Below are the minimum direct gap, effective electron mass and effective hole mass of 12 crystals of four elements. All values were calculated with vdW-DF-cx using SIESTA. All geometries come from an earlier relaxation with PBEsol.

\begin{tabular}{lrrrr}
\hline
crystal & structure & minimum direct gap (eV) & electron mass (mₑ) & hole mass (mₑ) \\
\hline
LiNbZnO4 & P4\_122 & 3.0 & 0.918 & 2.55 \\
Li2NbBiO6 & R-3 & 1.6 & 0.746 & 2.23 \\
MgTaNbO6 & P-42\_1m & 2.4 & 2.014 & 1.90 \\
Al2SiSnO6 & R3 & 2.4 & 0.697 & 1.77 \\
KLaZr2O6 & Amm2 & 3.4 & 0.695 & 1.37 \\
Ca2TiSnO6 & P4/mmm & 2.5 & 0.634 & 1.20 \\
Mg2SiSnN4 & I-4 & 2.6 & 0.263 & 1.06 \\
Sc4InBN6 & Cm & 1.6 & 0.636 & 0.65 \\
YSc4InN6 & Cm & 1.1 & 0.296 & 0.47 \\
CdPbSeS & R3m & 1.0 & 0.206 & 0.47 \\
YSc2GaN4 & C2/m & 0.4 & 0.228 & 0.26 \\
Cs2GePbI6 & Fm-3m & 0.7 & 0.109 & 0.07 \\
\hline
\end{tabular}

Where the effective electron mass is larger, the effective hole mass is usually larger too. The trend does not hold for MgTaNbO6 compared with LiNbZnO4. With 2.014 mₑ against 0.918 mₑ, MgTaNbO6 has the larger effective electron mass, but its effective hole mass of 1.90 mₑ is smaller than that of LiNbZnO4, which is 2.55 mₑ.